**How crystals with the Heusler structure compare in density of states near the Fermi level, Fermi velocity and maximum atomic spin moment**

What follows are the calculated density of states near the Fermi level, Fermi velocity and maximum atomic spin moment of 12 crystals with the Heusler structure. The method was PW91, and the program was FLEUR. The atomic positions and cells come from an earlier relaxation with PBEsol.

```
crystal  DOS within 0.2 eV of the Fermi level (states/eV per atom)  mean Fermi velocity (×10⁵ m/s)  max. spin moment of an atom (μB)
TmInAu2                                                      3.306                            1.25                              1.33
MnCo2Si                                                      0.300                            5.19                              2.90
MnPd2Ge                                                      0.492                            5.67                              3.71
MnNi2Ge                                                      0.670                            4.06                              3.27
MnCo2Ge                                                      0.314                            5.15                              2.95
AlCo2Ag                                                      1.251                            2.17                              0.73
Li2TmIn                                                      2.319                            0.98                              1.36
VNi2Sn                                                       1.181                            2.02                              0.74
MnRu2Ge                                                      0.615                            2.98                              2.86
AlCo2Mo                                                      0.841                            2.44                              1.17
AlCo2Ru                                                      0.713                            3.20                              1.50
CdNi2Ru                                                      1.313                            1.64                              1.14
```

- At the top of the maximum atomic spin moment scale sits MnPd2Ge, with 3.71 μB. At the bottom sits AlCo2Ag, with 0.73 μB.
- Crystals with a larger maximum atomic spin moment tend to have a higher Fermi velocity as well.
- Li2TmIn and AlCo2Ag break the pattern. The maximum atomic spin moment of Li2TmIn, 1.36 μB, is larger than the 0.73 μB of AlCo2Ag. Even so, its Fermi velocity is lower: 0.98 ×10⁵ m/s against 2.17 ×10⁵ m/s.